Results for crystals of four elements: maximum atomic spin moments

We calculate the maximum atomic spin moments of 8 crystals of four elements with r2SCAN in VASP, and the table below gives the results. Before these calculations, PBE+U relaxes all crystal structures. Unlike the other columns, the mean atomic mass follows directly from the formula.

| crystal | mean atomic mass (u) | max. spin moment of an atom (μB) |
|---|---|---|
| Sr3FeMoO7 (I4mm) | 43.89 | 3.97 |
| RbNiCuF6 (C2/c) | 35.74 | 1.75 |
| Sr2MnSi2O8 (P4bm) | 31.87 | 2.67 |
| VAl2Co3O8 (R-3m) | 29.26 | 1.35 |
| NaVCoO4 (Cmcm) | 28.12 | 2.67 |
| Na3Fe2NiO6 (C2/m) | 27.95 | 3.93 |
| NaLiNi2O3 (P2_12_12_1) | 27.90 | 1.57 |
| K2NaCrF6 (Fm-3m) | 26.72 | 2.86 |

The maximum atomic spin moment does not follow the mean atomic mass in any clear way in this set.